The table lists the Poisson's ratio, minimum optical phonon frequency, shear modulus and elastic constant C12 of 9 crystals that contain niobium, calculated with HSE06 in the unnamed plane-wave code.

```
crystal    structure  Poisson's ratio  min. optical phonon at Γ (cm⁻¹)  shear modulus (GPa)  C12 (GPa)
Nb2Al3Ni    P6_3/mmc             0.21                              140                  121         72
Nb2Al3Pt    P6_3/mmc             0.24                               86                  113         89
Ti7NbC4          R3m             0.30                              201                   74        106
ZrNbC2         P-3m1             0.20                              102                  215        129
Ta2NbSiC4       P3m1             0.32                               71                   91        133
TiNbMo2        F-43m             0.39                              188                   51        153
Nb5WMo4       P4/mmm             0.36                               43                   74        160
NbVMo2         F-43m             0.41                              220                   46        165
Nb6CN2         P-31m             0.29                              166                  134        192
```

On the whole, the Poisson's ratio fell as the shear modulus rose, though not in every case. Ta2NbSiC4 and Ti7NbC4 went against this. Ta2NbSiC4 had the higher shear modulus, 91 GPa against 74 GPa, but its Poisson's ratio, 0.32, was higher than the 0.30 of Ti7NbC4. Across the table, the 3 crystals that contain molybdenum had a mean shear modulus of 57 GPa, and the others one of 125 GPa.